Films with (111) faces: calculated work function and density of states near the Fermi level

For 15 films with (111) faces we collect here the work function and density of states near the Fermi level, obtained from calculations with PBEsol in Quantum ESPRESSO. All structures were first relaxed with PBE and then used as they were.

```
crystal        crystal structure                     film  work function (eV)  DOS within 0.2 eV of the Fermi level (states/eV per atom)
Ni2Cu3Pt(111)                  –  13 Å, Pt at the surface               5.648                                                      0.992
PdSe2(111)                  Pa-3                    7.2 Å               5.472                                                      0.674
Pd(111)                      fcc                    6.8 Å               5.382                                                      2.543
Rh(111)                      fcc                   11.1 Å               5.314                                                      1.635
Ni(111)                        –  12 Å, Ni at the surface               5.189                                                      1.818
FeNi3(111)                     –  10 Å, Ni at the surface               5.170                                                      0.842
Co(111)                      fcc                   18.3 Å               5.145                                                      1.076
Ni3Si(111)            Cu3Au type                    4.0 Å               5.066                                                      1.171
Fe3Pt(111)                     –   9 Å, Fe at the surface               4.948                                                      1.207
NbRu3(111)            Cu3Au type                   11.2 Å               4.770                                                      1.214
NiSi2(111)              fluorite                   15.7 Å               4.652                                                      0.329
Ti(111)                      fcc                    9.5 Å               4.588                                                      2.016
TiH2(111)                      –   10 Å, H at the surface               4.255                                                      0.743
Zr3Al(111)            Cu3Au type                    5.1 Å               4.047                                                      1.992
Ti2H3Br(111)                   –  10 Å, Br at the surface               3.425                                                      0.484
```

Of the crystals in the table, Pd(111) has the highest density of states near the Fermi level, at 2.543 states/eV per atom, and NiSi2(111) the lowest, at 0.329 states/eV per atom. Knowing the density of states near the Fermi level of a crystal here tells us little about its work function, since the two do not appear to be related in any clear way.